**Computed defect formation energy, maximum shift of a host atom and outward shift of the neighbours, point defects in crystals that contain zinc**

The table lists the defect formation energy, maximum shift of a host atom and outward shift of the neighbours of 10 point defects in crystals that contain zinc, calculated with SevenNet-l3i5+D3(BJ) in SevenNet.

```
crystal	crystal structure	defect	defect formation energy (eV)	max. shift of a host atom (Å)	mean outward shift of neighbours (Å)
ZnH2O2	–	O vacancy, sheet, cell of 34 atoms	3.57	1.1	-1.10
MgZn6Te2Se5	R3m	Te vacancy (next to 4 Zn), cell of 41 atoms	2.67	0.8	-0.56
ZnCd2TeSe2	Cm	Cd vacancy (site 4 of 4), cell of 35 atoms	1.82	0.4	-0.34
Zn4Hg2SeS5	R3m	Zn vacancy (site 1 of 4), cell of 35 atoms	2.53	0.3	-0.29
MgZn4O5	Cm	O vacancy (site 1 of 5), cell of 29 atoms	4.05	0.3	-0.24
ZnSiN2	R3m	N vacancy (next to 1 Si), cell of 27 atoms	1.60	0.3	-0.08
MgZnCdO3	P2_1/m	Zn-on-Mg antisite, cell of 24 atoms	2.92	0.1	0.03
Zn3CdO4	P3m1	Cd vacancy, cell of 31 atoms	4.25	0.2	0.05
Zn3CdSn2O8	Imm2	Cd-on-Sn antisite, cell of 28 atoms	4.81	0.2	0.16
ZnGa2O4	spinel	Ga vacancy, cell of 27 atoms	9.35	0.2	0.17
```

The extremes of maximum shift of a host atom are 1.1 Å for the O vacancy in ZnH2O2 and 0.1 Å for the Zn-on-Mg antisite in MgZnCdO3. As a rule, the outward shift of the neighbours is smaller for the crystals whose maximum shift of a host atom is larger. The Cd-on-Sn antisite in Zn3CdSn2O8 departs from the tendency relative to the Zn-on-Mg antisite in MgZnCdO3: a larger maximum shift of a host atom (0.2 Å against 0.1 Å) with a larger outward shift of the neighbours (0.16 Å against 0.03 Å). The energies given are for neutral defects. Atoms added or removed are exchanged with the pure elements.